For 6 crystals with the wurtzite structure, the table gives minimum optical phonon frequency, maximum zone-centre phonon frequency without LO shift and lattice parameter c. The values come from optB88-vdW calculations run in SIESTA. Only the mean atomic mass is not calculated. It is fixed by the formula.

\begin{tabular}{lrrrr}
\hline
crystal & min. optical phonon at Γ (cm⁻¹) & max. phonon at Γ, no LO shift (cm⁻¹) & c (Å) & mean atomic mass (u) \\
\hline
MgS & 95 & 337 & 6.519 & 28 \\
CdSe & 33 & 181 & 7.159 & 96 \\
HgS & 14 & 288 & 6.908 & 116 \\
MgTe & 50 & 260 & 7.513 & 76 \\
InN & 82 & 543 & 5.833 & 64 \\
SiSn & 39 & 342 & 7.113 & 73 \\
\hline
\end{tabular}

Lattice parameter c ranges from 5.833 Å for InN up to 7.513 Å for MgTe. On the whole, lattice parameter c runs against maximum zone-centre phonon frequency without LO shift: where the maximum zone-centre phonon frequency without LO shift is higher, the lattice parameter c tends to be smaller. Compare MgTe with CdSe. MgTe has the higher maximum zone-centre phonon frequency without LO shift, 260 cm⁻¹ against 181 cm⁻¹, and still its lattice parameter c of 7.513 Å is larger than the 7.159 Å of CdSe.